## Results for crystals of space group R-3m: formation energy and shear modulus

For 7 crystals of space group R-3m, the formation energy and shear modulus were calculated with MACE-MPA-0, using MACE, and are summarised in the table. Mean atomic masses are given for reference and were obtained from the formulae, not from the calculations.

```
crystal      formation energy (eV/atom)  shear modulus (GPa)  mean atomic mass (u)
La4ZrHf3O14                       -3.74                 86.4                    64
CsLi6BiO6                         -1.77                 55.0                    34
ZnPtO2                            -0.94                 51.4                    73
Eu2ZnAl3                          -0.38                 45.3                    75
Ni3IrSi8                          -0.38                 42.2                    49
NiRuGe4                           -0.13                 26.3                    75
AuPO2                             -0.45                 25.7                    65
```

Crystals with a higher formation energy tend to have a lower shear modulus, though not without exceptions. The tendency does not hold for Eu2ZnAl3 compared with AuPO2. With formation energy values of -0.38 eV/atom and -0.45 eV/atom, their shear moduli are 45.3 GPa and 25.7 GPa, so the shear modulus of Eu2ZnAl3 is higher.